The values below are maximum atomic spin moment and change in volume per atom of 9 point defects in crystals that contain iridium, computed with PBEsol as implemented in VASP 6.6.1.

| crystal | crystal structure | defect | max. spin moment of an atom (μB) | change in volume (%) |
|---|---|---|---|---|
| Al2CoIr | P4/mmm | 12.5% Au | 0.29 | 2.2 |
| Al3CoCuIr | P4mm | Cd-doped, cell of 24 atoms | 0.39 | 2.2 |
| Al2FeIr | Heusler | 6.25% Zn | 0.63 | 0.2 |
| Na2IrO3 | C2/m | 25% Al | 0.69 | −2.3 |
| Co5Ir3 | Fmm2 | 8.33% Au, −3.6% biaxial strain in the (100) plane | 1.51 | 0.8 |
| Co7Ir3 | P3m1 | 4.76% Ni | 1.66 | 0.1 |
| Ir | fcc | Mn-doped, cell of 27 atoms | 2.11 | −0.7 |
| Co2NiIr | P3m1 | 25% Fe | 2.40 | 0.2 |
| SmScIr4 | F-43m | 25% Fe | 5.22 | −3.9 |

The maximum atomic spin moment ranges from 0.29 μB for Al2CoIr with 12.5% Au to 5.22 μB for SmScIr4 with 25% Fe. Crystals with a larger maximum atomic spin moment mostly have a smaller change in volume per atom, though not without exception.

Compare Co2NiIr with 25% Fe and Na2IrO3 with 25% Al: the maximum atomic spin moment is 2.40 μB for Co2NiIr with 25% Fe and 0.69 μB for Na2IrO3 with 25% Al, yet the change in volume per atom of Co2NiIr with 25% Fe, 0.2 %, is larger than that of Na2IrO3 with 25% Al, −2.3 %. A mean maximum atomic spin moment of 0.44 μB holds for the 3 crystals that contain aluminium, and a mean of 2.26 μB for all others.